Films with (100) faces: mean nearest-neighbour distance and surface energy

The table covers 14 films with (100) faces. Its columns give the mean nearest-neighbour distance and surface energy, computed with MACE-MPA-0 in MACE.

```
crystal           crystal structure    film  mean nearest-neighbour distance (Å)  surface energy (J/m²)
Pb3Te2S(100)                 I4/mmm   4.5 Å                                 2.93                  0.119
InSb(100)                     I-4m2  11.6 Å                                 3.03                  0.263
AgSi4(100)                     Fmmm   7.4 Å                                 2.45                  0.304
AlGaInBiSb4(100)                I-4  12.8 Å                                 2.72                  0.346
CeGa2Pd2(100)                P4/nmm   4.2 Å                                 2.64                  0.990
TiNiGe2(100)                 Pmn2_1   7.7 Å                                 2.47                  1.242
TiPdSi2(100)                 Pmn2_1   5.9 Å                                 2.51                  1.293
YTiGe(100)                   P4/nmm   4.0 Å                                 2.69                  1.304
NiPtSiGe(100)                Pmn2_1   7.1 Å                                 2.36                  1.350
AlCu(100)                      C2/m  11.0 Å                                 2.48                  1.416
NiCu6(100)                     C2/m  12.4 Å                                 2.51                  1.475
MoGe2(100)                     Pnma   6.3 Å                                 2.62                  1.520
ZrHfSi2(100)                 P2_1/m  15.9 Å                                 2.59                  1.898
TaW(100)                       Cmmm   9.6 Å                                 2.74                  3.261
```

The highest surface energy belongs to TaW(100), with 3.261 J/m². The lowest surface energy belongs to Pb3Te2S(100), with 0.119 J/m². Knowing the mean nearest-neighbour distance of a crystal here does not help to guess its surface energy. With 2.72 Å and 2.74 Å, AlGaInBiSb4(100) and TaW(100) are nearly level in mean nearest-neighbour distance. In surface energy they differ clearly: 0.346 J/m² against 3.261 J/m².